# Films with (001) faces and their calculated mean nearest-neighbour distance and density of states at the Fermi level

For this numerical experiment the mean nearest-neighbour distance and density of states at the Fermi level of 6 films with (001) faces were calculated with PBEsol, using GPAW, and the results are collected in the following table.

| crystal | crystal structure | film | mean nearest-neighbour distance (Å) | DOS at the Fermi level (states/eV per atom) |
|---|---|---|---|---|
| CoB(001) | Pnma | 7.8 Å | 1.91 | 0.650 |
| NiCu(001) | P4/nmm | 7.0 Å | 2.45 | 1.337 |
| TiCu(001) | P4/nmm | 17.5 Å | 2.56 | 1.018 |
| TaSi2(001) | I4/mmm | 12.3 Å | 2.58 | 0.343 |
| Ta2NbGe6(001) | C222 | 20.2 Å | 2.62 | 0.601 |
| BaSi(001) | Cmcm | 22.5 Å | 2.89 | 0.298 |

The density of states at the Fermi level spans a range from 0.298 states/eV per atom for BaSi(001) up to 1.337 states/eV per atom for NiCu(001). On the whole, the density of states at the Fermi level is lower where the mean nearest-neighbour distance is larger, even if not every pair of crystals follows this pattern. Not all crystals follow the trend, as NiCu(001) and CoB(001) show. The mean nearest-neighbour distance is larger for NiCu(001) (2.45 Å versus 1.91 Å), but the density of states at the Fermi level of NiCu(001), 1.337 states/eV per atom, is higher than that of CoB(001), 0.650 states/eV per atom.